The table below lists the mean nearest-neighbour distance and surface energy of 10 films that contain bismuth, all calculated with r2SCAN in VASP.

| crystal | crystal structure | film | mean nearest-neighbour distance (Å) | surface energy (J/m²) |
|---|---|---|---|---|
| Ba2Bi(100) | I4/mmm | 7.8 Å | 3.585 | 0.462 |
| CaBi2(001) | Cmcm | 9.1 Å | 3.125 | 0.482 |
| LiBi(110) | P4/mmm | 11.8 Å | 3.118 | 0.341 |
| BiSI(010) | Pnma | 6.2 Å | 2.704 | 0.390 |
| Ni2BiAs(11-20) | P-6m2 | 7.6 Å | 2.415 | 0.805 |
| Bi2TeO2(101) | I4/mmm | 3.8 Å | 2.309 | 0.391 |
| NaBiF4(11-20) | R-3m | 6.0 Å | 2.253 | 0.385 |
| Ba2TaBiO6(010) | C2/m | 6.1 Å | 2.105 | 0.550 |
| SrBi2O6(11-20) | P-31m | 5.6 Å | 2.085 | 0.989 |
| NaBiF6(001) | Fm-3m | 8.6 Å | 2.036 | 0.106 |

There is no obvious tendency connecting surface energy and mean nearest-neighbour distance in this table, so one cannot be used to guess the other. Ba2Bi(100) stands out with the largest mean nearest-neighbour distance in the table (3.585 Å), while the smallest mean nearest-neighbour distance belongs to NaBiF6(001) (2.036 Å).